The table below lists the calculated maximum atomic spin moment and maximum gap near the Fermi level of 6 point defects in crystals that contain scandium, obtained with PBEsol in GPAW 26.7.0.

<table>
<tr><th>crystal</th><th>crystal structure</th><th>defect</th><th>max. spin moment of an atom (μB)</th><th>max. gap near the Fermi level (eV)</th></tr>
<tr><td>ScAlO3</td><td>R32</td><td>Ti-doped, cell of 40 atoms</td><td>0.6</td><td>3.362</td></tr>
<tr><td>ScIn3O6</td><td>R3</td><td>16.7% Cd</td><td>0.1</td><td>1.875</td></tr>
<tr><td>ScAl3O6</td><td>R3</td><td>Zr-doped, cell of 40 atoms</td><td>0.4</td><td>5.021</td></tr>
<tr><td>ScAlIn2O6</td><td>R3</td><td>25% Ge</td><td>0.2</td><td>1.891</td></tr>
<tr><td>Sc2AlInO6</td><td>R3</td><td>Ce-doped, cell of 40 atoms</td><td>0.7</td><td>3.505</td></tr>
<tr><td>Sc2FeBiO6</td><td>R3</td><td>Pb-doped, cell of 40 atoms</td><td>3.8</td><td>1.004</td></tr>
</table>

Knowing the maximum atomic spin moment of a crystal here tells us little about its maximum gap near the Fermi level. Of all entries, Zr-doped ScAl3O6 shows the largest maximum gap near the Fermi level, 5.021 eV, and Pb-doped Sc2FeBiO6 the smallest, 1.004 eV.